Band gap and density of crystals that contain cadmium

Below are band gap and density of 14 crystals that contain cadmium, calculated with LDA using the unnamed plane-wave code. Mean atomic masses come straight from the formulas, not from the calculations.

```
crystal      structure  band gap (eV)  density (g/cm³)  mean atomic mass (u)
CdC2            I4/mmm           3.25             5.01                    45
CdF2          fluorite           2.99             6.72                    50
SrCdSiS4          Ama2           2.63             3.77                    51
KCdCO3F          P-6m2           2.04             4.16                    33
RbCdCO3F         P-6m2           1.82             4.78                    40
CdS           wurtzite           1.03             5.03                    72
CdS        zinc blende           0.95             5.03                    72
CdGeAs2   chalcopyrite           0.11             5.74                    84
CdAg         CsCl type           0.00            10.51                   110
CdAu         CsCl type           0.00            14.56                   155
CdTe         rock salt           0.00             7.63                   120
CdS          rock salt           0.00             6.30                    72
TiCd            P4/nmm           0.00             7.60                    80
CdO          rock salt           0.00             8.57                    64
```

On the whole, band gap runs against density: where the density is higher, the band gap tends to be smaller. Compare CdF2 with CdS (wurtzite). CdF2 has the higher density, 6.72 g/cm³ against 5.03 g/cm³, and still its band gap of 2.99 eV is larger than the 1.03 eV of CdS (wurtzite). The mean band gap is 2.37 eV among the 3 crystals that contain carbon and 0.70 eV among the others. The density barely separates CdC2 (5.01 g/cm³) from CdS (zinc blende) (5.03 g/cm³), whereas the band gap does: 3.25 eV against 0.95 eV.